### The elastic constant C12, elastic constant C33 and band gap of crystals that contain selenium

For 10 crystals that contain selenium, the elastic constant C12, elastic constant C33 and band gap were calculated with rVV10, using the unnamed plane-wave code, and are collected in the table below.

<table>
<tr><th>crystal</th><th>structure</th><th>C12 (GPa)</th><th>C33 (GPa)</th><th>band gap (eV)</th></tr>
<tr><td>ReSeS</td><td>P-6m2</td><td>43</td><td>60.18</td><td>0.00</td></tr>
<tr><td>Zr2TeSe2S</td><td>P3m1</td><td>42</td><td>32.87</td><td>0.00</td></tr>
<tr><td>InSbSe3</td><td>R3m</td><td>39</td><td>42.10</td><td>0.38</td></tr>
<tr><td>Hf2Te3Se</td><td>P3m1</td><td>32</td><td>39.30</td><td>0.00</td></tr>
<tr><td>CdPSe3</td><td>R-3</td><td>30</td><td>34.24</td><td>0.91</td></tr>
<tr><td>ZrSnSeS3</td><td>P3m1</td><td>30</td><td>38.33</td><td>0.50</td></tr>
<tr><td>HfSnSeS3</td><td>P3m1</td><td>29</td><td>38.16</td><td>0.52</td></tr>
<tr><td>ScSn2SbSe5</td><td>P3m1</td><td>28</td><td>63.80</td><td>0.37</td></tr>
<tr><td>HfTi2Se6</td><td>P-31m</td><td>26</td><td>43.27</td><td>0.00</td></tr>
<tr><td>CdCoSe2</td><td>P-4m2</td><td>21</td><td>24.64</td><td>0.00</td></tr>
</table>

Averaged over the 3 crystals that contain tin, the band gap comes to 0.46 eV, compared with 0.18 eV for the rest. No clear connection between the band gap and the elastic constant C33 can be read from this table.